We calculated the band gap and electron affinity of 6 films that contain oxygen with PBE+D3(BJ), using SIESTA, and list them in the following table.

| crystal | crystal structure | film | band gap (eV) | electron affinity (eV) |
|---|---|---|---|---|
| ZnCdO2(11-20) | R3m | 6.7 Å | 1.1 | 4.60 |
| Ag2O(111) | Pn-3m | 8.3 Å | 0.6 | 4.48 |
| MgZnO2(10-10) | R-3m | 4.3 Å | 0.9 | 2.74 |
| Ba2LaSbO6(010) | C2/m | 9.1 Å | 2.1 | 2.63 |
| Li2O(110) | antifluorite | 4.9 Å | 3.2 | 1.49 |
| KCaCO3F(11-20) | P-6m2 | 10.2 Å | 4.4 | 1.17 |

Values of electron affinity range from 1.17 eV for KCaCO3F(11-20) to 4.60 eV for ZnCdO2(11-20). A larger electron affinity mostly goes with a smaller band gap, though not in every case. The trend does not hold for ZnCdO2(11-20) and Ag2O(111), among others: ZnCdO2(11-20) has the larger electron affinity of the two (4.60 eV against 4.48 eV) but a larger band gap (1.1 eV against 0.6 eV).